This entry collects band gap and electron affinity for 8 films that contain selenium. The values come from HISS+SOC calculations carried out in the unnamed plane-wave code. The crystal structures were relaxed beforehand with HSE06.

<table>
<tr><th>crystal</th><th>crystal structure</th><th>film</th><th>band gap (eV)</th><th>electron affinity (eV)</th></tr>
<tr><td>Mg2ZnSe2S(100)</td><td>Cmc2_1</td><td>18.5 Å</td><td>3.97</td><td>3.0</td></tr>
<tr><td>Zn4CdTeSe4(11-20)</td><td>R3m</td><td>8.2 Å</td><td>2.65</td><td>3.5</td></tr>
<tr><td>Ag2SnSeS2(100)</td><td>Cmc2_1</td><td>6.1 Å</td><td>3.08</td><td>3.7</td></tr>
<tr><td>Bi2SeO6(110)</td><td>Ccce</td><td>8.0 Å</td><td>4.22</td><td>3.8</td></tr>
<tr><td>ScInSe2(11-20)</td><td>R3m</td><td>7.6 Å</td><td>1.35</td><td>3.9</td></tr>
<tr><td>GaCdSbSe(11-20)</td><td>R3m</td><td>19.4 Å</td><td>1.47</td><td>3.9</td></tr>
<tr><td>SrAgBiSe3(010)</td><td>P2_1/m</td><td>8.4 Å</td><td>1.82</td><td>4.1</td></tr>
<tr><td>Ag2SnTe2Se(010)</td><td>Cmc2_1</td><td>13.4 Å</td><td>1.09</td><td>4.3</td></tr>
</table>

Crystals with a larger electron affinity generally have a smaller band gap, though not without exception. Compare Bi2SeO6(110) and Zn4CdTeSe4(11-20): the electron affinity is larger for Bi2SeO6(110) (3.8 eV as opposed to 3.5 eV), yet the band gap of Bi2SeO6(110) is larger, at 4.22 eV against 2.65 eV. The band gap is largest for Bi2SeO6(110), at 4.22 eV, and smallest for Ag2SnTe2Se(010), at 1.09 eV.